### Table of formation energy and mean nearest-neighbour distance for crystals that contain aluminium

This entry holds the formation energy and mean nearest-neighbour distance of 7 crystals that contain aluminium, as calculated with MACE-MPA-0 in MACE. Unlike the other columns, the mean atomic mass is taken from the formula rather than calculated.

| crystal | formation energy (eV/atom) | mean atomic mass (u) | mean nearest-neighbour distance (Å) |
|---|---|---|---|
| Al3GaO6 (Pm) | -2.75 | 24.7 | 1.895 |
| CdAl2O4 (spinel) | -2.58 | 32.9 | 1.982 |
| Al2InCu3O6 (C2/m) | -1.86 | 38.0 | 1.909 |
| Al5In (P2/m) | 0.10 | 41.6 | 2.845 |
| AlGaInAs3 (P6_3mc) | -0.33 | 72.7 | 2.516 |
| Al4NiPt3 (R3) | -0.95 | 94.0 | 2.527 |
| ErAlAu (half-Heusler) | -0.61 | 130.4 | 2.852 |

Crystals with a higher formation energy tend to have a larger mean nearest-neighbour distance as well, though not in every case. For Al2InCu3O6 and CdAl2O4 the order is different: Al2InCu3O6 has the higher formation energy (-1.86 eV/atom versus -2.58 eV/atom), while its mean nearest-neighbour distance (1.909 Å) is smaller than that of CdAl2O4 (1.982 Å). The 3 crystals that contain oxygen have a mean formation energy of -2.40 eV/atom, the others one of -0.45 eV/atom.